Listed here are 10 point defects in crystals that contain carbon with their distance to the site's neighbours and change in volume per atom, calculated at the PBEsol level using the unnamed code.

<table>
<tr><th>crystal</th><th>crystal structure</th><th>defect</th><th>mean distance to neighbours (Å)</th><th>change in volume (%)</th></tr>
<tr><td>ThAl4C4</td><td>I4/m</td><td>Zn-doped, cell of 27 atoms</td><td>2.11</td><td>0.3</td></tr>
<tr><td>Nb2AlMo2C3</td><td>P6_3/mmc</td><td>16.7% P</td><td>2.56</td><td>3.7</td></tr>
<tr><td>ZrTa5C6</td><td>P-3m1</td><td>B-doped, cell of 48 atoms</td><td>2.25</td><td>0.3</td></tr>
<tr><td>Si2Ge2SnC</td><td>P3m1</td><td>25% B, −2% biaxial strain in the (0001) plane</td><td>1.56</td><td>-1.4</td></tr>
<tr><td>NbSi4C5</td><td>Imm2</td><td>B-doped, cell of 50 atoms</td><td>1.96</td><td>1.0</td></tr>
<tr><td>Hf8CN4</td><td>R-3m</td><td>S-doped, cell of 26 atoms</td><td>2.39</td><td>2.8</td></tr>
<tr><td>Nb4C3</td><td>R-3m</td><td>B-doped, cell of 28 atoms</td><td>2.26</td><td>0.5</td></tr>
<tr><td>Hf8C5</td><td>R-3m</td><td>3.12% Ta</td><td>2.17</td><td>-0.4</td></tr>
<tr><td>Ti6CN5</td><td>C2/m</td><td>10% O</td><td>2.17</td><td>0.3</td></tr>
<tr><td>HfTaCN</td><td>Cm</td><td>Bi-doped, cell of 24 atoms</td><td>2.42</td><td>3.3</td></tr>
</table>

At 2.56 Å, the distance to the site's neighbours of Nb2AlMo2C3 with 16.7% P is the largest in the set. The smallest distance to the site's neighbours belongs to Si2Ge2SnC with 25% B, with 1.56 Å. The table shows a general trend of larger changes in volume per atom in crystals with larger distances to the site's neighbours. Compared with B-doped NbSi4C5, B-doped ZrTa5C6 has a larger distance to the site's neighbours, 2.25 Å against 1.96 Å. Its change in volume per atom, however, is smaller: 0.3 % for B-doped ZrTa5C6 and 1.0 % for B-doped NbSi4C5.